For 14 crystals that contain molybdenum, the formation energy and mean nearest-neighbour distance given here were calculated with r2SCAN, using GPAW 26.7.0.

```
crystal     structure  formation energy (eV/atom)  mean nearest-neighbour distance (Å)
Mo3C2        P6_3/mmc                        0.10                               2.0981
Ti3MoSi8         Amm2                       -0.43                               2.4853
AlIrMo6          Pm-3                       -0.18                               2.5323
CdMoSiO6         P312                       -2.11                               1.8620
Ag4Mo            I4/m                        0.46                               2.9045
ZrMoSi4            P2                       -0.44                               2.5674
CdMoSnO6         P312                       -1.75                               1.9819
AlMoGe         P3_212                       -0.28                               2.6195
TiMo             Pmm2                       -0.08                               2.6760
HfNbCr2Mo4     P4/mmm                        0.16                               2.7054
ZrHfMo2N4        Pmm2                       -1.14                               2.2121
GaMo3            Cmmm                       -0.01                               2.6831
HfWMoC2           R3m                       -0.25                               2.1514
HfMoCN            P-6                       -0.73                               2.0980
```

The mean nearest-neighbour distance is largest for Ag4Mo and smallest for CdMoSiO6, with values of 2.9045 Å and 1.8620 Å. Taken as a whole, the table shows a tendency for the mean nearest-neighbour distance to be larger in crystals whose formation energy is higher. Mo3C2 goes against this trend. Its formation energy is higher than that of ZrMoSi4, 0.10 eV/atom against -0.44 eV/atom. Yet its mean nearest-neighbour distance is smaller, 2.0981 Å against 2.5674 Å.